The table holds calculated formation energy and mean nearest-neighbour distance of 17 crystals that contain niobium. Method: r2SCAN. Program: VASP 6.6.1.

| crystal | formation energy (eV/atom) | mean nearest-neighbour distance (Å) |
|---|---|---|
| K2NbSbO6 (Fm-3m) | −2.2587 | 2.16 |
| ZrTi2NbN4 (P4/mmm) | −1.7329 | 2.16 |
| NbGaO4 (P2_1/c) | −2.4088 | 1.99 |
| Nb2PtIrW4 (Pm) | −0.1437 | 2.58 |
| NbPb2BiO6 (I4/m) | −1.8285 | 2.15 |
| Hf7NbSi8 (Pmmm) | −0.4328 | 2.68 |
| NbCo2Ag (Pm-3m) | 0.2503 | 2.55 |
| Nb2Mo3 (C2/m) | −0.0936 | 2.72 |
| NbAl2Ni (I-4m2) | −0.2812 | 2.68 |
| Hf2TiNbN4 (Imma) | −1.7715 | 2.20 |
| ZrNbO4 (P2_12_12) | −3.2106 | 2.00 |
| Nb2Co3Ru (P6_3/mmc) | −0.0983 | 2.51 |
| TaNbO5 (P1) | −2.9710 | 1.93 |
| KNbO3 (Amm2) | −2.8280 | 2.07 |
| Nb2AlC (P6_3/mmc) | −0.6335 | 2.35 |
| Zr2TaNbN4 (P2_1/m) | −1.5995 | 2.22 |
| NbW2MoSi8 (P2/m) | −0.3724 | 2.62 |

NbCo2Ag has the highest formation energy in the table, 0.2503 eV/atom. The lowest formation energy belongs to ZrNbO4, with −3.2106 eV/atom. Crystals with a larger mean nearest-neighbour distance mostly have a higher formation energy as well.

Hf7NbSi8 does not follow this. Its mean nearest-neighbour distance is larger than that of Nb2Co3Ru, 2.68 Å against 2.51 Å. Yet its formation energy is lower: −0.4328 eV/atom against −0.0983 eV/atom. 6 crystals contain oxygen. Their mean formation energy is −2.5843 eV/atom. For the others it is −0.6281 eV/atom. Limitation: the calculations do not establish that each crystal can be made. Some are purely hypothetical.